Calculations with LDA in CP2K supplied the maximum gap near the Fermi level, defect formation energy and maximum shift of a host atom shown here for 9 point defects in crystals that contain germanium.

| crystal | crystal structure | defect | max. gap near the Fermi level (eV) | defect formation energy (eV) | max. shift of a host atom (Å) |
|---|---|---|---|---|---|
| SiGe2SnO8 | P2 | Si-on-Ge antisite (site 1 of 2), cell of 24 atoms | 2.583 | -2.90 | 0.08 |
| ZrSi2Ge2SnN8 | Pm | Si-on-Ge antisite (site 2 of 2), cell of 28 atoms | 2.274 | -2.15 | 0.10 |
| Si5Ge3 | P3m1 | Ge-on-Si antisite (site 3 of 5), cell of 32 atoms | 0.253 | -0.10 | 0.03 |
| Si3Ge | P3m1 | Si-on-Ge antisite, cell of 36 atoms | 0.341 | -0.10 | 0.03 |
| SiGe4Sn | Cm | Sn-on-Ge antisite (site 8 of 8), cell of 36 atoms | 0.247 | 0.17 | 0.13 |
| GeSnO4 | Cmmm | H interstitial, cell of 25 atoms | 1.473 | 0.66 | 0.30 |
| GeO2 | P4_2/mnm | O vacancy, cell of 23 atoms | 1.562 | 2.22 | 0.11 |
| Si7Ge | R3m | Si vacancy (site 2 of 7), cell of 31 atoms | 0.326 | 3.07 | 0.81 |
| SiGe | Cm | Si interstitial, cell of 37 atoms | 0.309 | 3.75 | 0.18 |

Across the table, defect formation energy mostly increases along with maximum shift of a host atom, so a larger maximum shift of a host atom tends to mean a higher defect formation energy. Consider the Si-on-Ge antisite in SiGe2SnO8 and the Ge-on-Si antisite in Si5Ge3. Although the maximum shift of a host atom of the Si-on-Ge antisite in SiGe2SnO8 is larger (0.08 Å against 0.03 Å), its defect formation energy is lower: -2.90 eV against -0.10 eV.

The defects are neutral, and their energies are for atoms exchanged with the pure elements.